# Data on crystals that contain palladium: minimum optical phonon frequencies

The table lists the minimum optical phonon frequencies of 6 crystals that contain palladium, calculated with WC in GPAW. Mean atomic masses come from the formulas, not from the calculations.

```
crystal     structure  min. optical phonon at Γ (cm⁻¹)  mean atomic mass (u)
HfPd2          I4/mmm                           136.43                 130.4
PdTe        NiAs type                            76.71                 117.0
PdSe        NiAs type                            86.16                  92.7
ScPdAs   half-Heusler                           182.62                  75.4
ScPdP    half-Heusler                           228.86                  60.8
LiAl2Pd       Heusler                           194.09                  41.8
```

Of all entries, ScPdP has the highest minimum optical phonon frequency (228.86 cm⁻¹) and PdTe the lowest (76.71 cm⁻¹). A higher mean atomic mass is, as a rule, accompanied by a lower minimum optical phonon frequency. Compare HfPd2 and PdTe: the mean atomic mass is 130.4 u for HfPd2 and 117.0 u for PdTe, while the minimum optical phonon frequency is 136.43 cm⁻¹ and 76.71 cm⁻¹. So the crystal with the higher mean atomic mass here has the higher minimum optical phonon frequency.